Summary of volumes per atom for crystals that contain silicon

Using Quantum ESPRESSO 7.5 with rev-vdW-DF2, we calculated the volumes per atom of 8 crystals that contain silicon. The table summarizes the values. Unlike the other columns, the mean atomic mass comes from the formula alone, not from the calculations.

| crystal | mean atomic mass (u) | volume per atom (Å³) |
|---|---|---|
| SiTe2 (Ibam) | 94.43 | 34.12 |
| SiGePbC (P3m1) | 79.98 | 20.38 |
| SiPbC2 (P-6m2) | 64.83 | 18.33 |
| TaSiC2 (Pmm2) | 58.26 | 11.60 |
| SnGeSiC (R3m) | 57.86 | 17.65 |
| Si4GeC3 (P3m1) | 27.63 | 13.37 |
| Si5GeC4 (R3m) | 26.11 | 12.61 |
| Si7GeC6 (R3m) | 24.38 | 12.03 |

At the upper end of the volume per atom values is SiTe2, with 34.12 Å³. At the lower end is TaSiC2, with 11.60 Å³. In most cases, a larger volume per atom goes together with a higher mean atomic mass. Comparing Si4GeC3 with TaSiC2 shows an exception. The volume per atom of Si4GeC3 is larger (13.37 Å³ against 11.60 Å³), while its mean atomic mass is lower (27.63 u against 58.26 u).